## Calculated minimum direct gaps for crystals of space group Cm

Here are minimum direct gaps for 15 crystals of space group Cm. None of these are measured. They were calculated with TASK in GPAW. Geometry: relaxed with PBEsol before the calculations shown here. The mean atomic mass does not depend on the method. It follows from the formula.

| crystal | mean atomic mass (u) | minimum direct gap (eV) |
|---|---|---|
| ScAlGaInO6 | 35.25 | 4.80 |
| AlGa3O6 | 33.21 | 4.54 |
| Mg4TeS3 | 40.12 | 4.17 |
| Mg2ZnHgS4 | 55.35 | 2.86 |
| Al3GaP4 | 34.32 | 2.65 |
| ZnPbS2 | 84.17 | 2.65 |
| Zn4TeS3 | 60.66 | 2.34 |
| Mg2ZnHgSe4 | 78.81 | 2.25 |
| Mg2ZnHgTe4 | 103.12 | 1.90 |
| Li2HgSiTe3S | 82.18 | 1.58 |
| Ag2HgSiTe3S | 107.41 | 1.03 |
| Ga4SbAsP2 | 67.19 | 1.02 |
| Au2HgSiTe3S | 129.68 | 0.76 |
| Cu2HgSiTe3S | 96.33 | 0.71 |
| Ge2Bi2Te3Se2 | 122.66 | 0.59 |

The minimum direct gap ranges from 0.59 eV for Ge2Bi2Te3Se2 to 4.80 eV for ScAlGaInO6. Minimum direct gap and mean atomic mass tend to move in opposite directions. Where the minimum direct gap is larger, the mean atomic mass is usually lower. Compare ZnPbS2 with Ga4SbAsP2. ZnPbS2 has the larger minimum direct gap: 2.65 eV against 1.02 eV. Its mean atomic mass is higher, though: 84.17 u against 67.19 u.